We have now calculated the density of states near the Fermi level and outward shift of the neighbours for 7 point defects in crystals that contain silicon, using PBEsol in the unnamed code, and the results are collected in the table.

| crystal | crystal structure | defect | DOS within 0.4 eV of the Fermi level (states/eV per atom) | mean outward shift of neighbours (Å) |
|---|---|---|---|---|
| SiGeSn | P3m1 | Si vacancy (next to 3 Si and 1 Sn), cell of 23 atoms | 0.3 | -0.47 |
| Si7C | Cm | C-on-Si antisite (site 7 of 7), −0.75% biaxial strain in the (001) plane, cell of 32 atoms | 0.1 | -0.32 |
| HfTiSiGe | Pm | Hf vacancy (next to 3 Ge and 4 Si), cell of 31 atoms | 0.5 | -0.15 |
| ZrTi3Si8 | Amm2 | Si vacancy (next to 2 Si, 4 Ti and 2 Zr), cell of 35 atoms | 0.3 | -0.06 |
| CoNi3Si4 | Pm | Co-on-Si antisite (site 1 of 4), cell of 32 atoms | 0.4 | 0.02 |
| HfTiSi3Ge | C2 | Hf-on-Ge antisite, cell of 36 atoms | 0.4 | 0.06 |
| Sr2Ni2SiGe | Pmm2 | Ni vacancy (next to 1 Ge and 2 Si), cell of 23 atoms | 0.8 | 0.25 |

Where the density of states near the Fermi level is higher, the outward shift of the neighbours is usually larger too. The trend does not hold for the Hf vacancy in HfTiSiGe compared with the Co-on-Si antisite in CoNi3Si4. With 0.5 states/eV per atom against 0.4 states/eV per atom, the Hf vacancy in HfTiSiGe has the higher density of states near the Fermi level, but its outward shift of the neighbours of -0.15 Å is smaller than that of the Co-on-Si antisite in CoNi3Si4, which is 0.02 Å. At the top end of the outward shift of the neighbours column is the Ni vacancy in Sr2Ni2SiGe (0.25 Å), and at the bottom end is the Si vacancy in SiGeSn (-0.47 Å).